Computed lattice parameter c and electron–phonon coupling constant for crystals of space group I4mm that contain germanium

This table brings together 11 crystals of space group I4mm that contain germanium and reports their lattice parameter c and electron–phonon coupling constant, which we compute with PBEsol in the unnamed plane-wave code.

| crystal | c (Å) | electron–phonon coupling λ |
|---|---|---|
| BaIn2AuGe | 11.578 | 0.38 |
| BaAl2AuGe | 11.116 | 0.34 |
| SrRhGe3 | 10.075 | 0.41 |
| SrIrGe3 | 10.062 | 0.37 |
| BaCuGe3 | 10.061 | 0.27 |
| LaRhGe3 | 10.019 | 0.34 |
| TiWGe | 8.383 | 0.38 |
| TaSiGe | 8.300 | 0.27 |
| MoSiGe | 8.006 | 0.09 |
| WSiGe | 8.003 | 0.11 |
| VSiGe | 7.954 | 0.23 |

Crystals with a larger lattice parameter c tend to have a larger electron–phonon coupling constant as well. BaAl2AuGe and TiWGe run against this trend: BaAl2AuGe has the larger lattice parameter c (11.116 Å against 8.383 Å), yet its electron–phonon coupling constant is smaller, 0.34 against 0.38. MoSiGe and VSiGe have nearly the same lattice parameter c, 8.006 Å and 7.954 Å, but their electron–phonon coupling constant differs clearly: 0.09 against 0.23. Of the crystals in the table, 4 contain silicon. Their mean electron–phonon coupling constant is 0.18, against 0.36 for the remainder.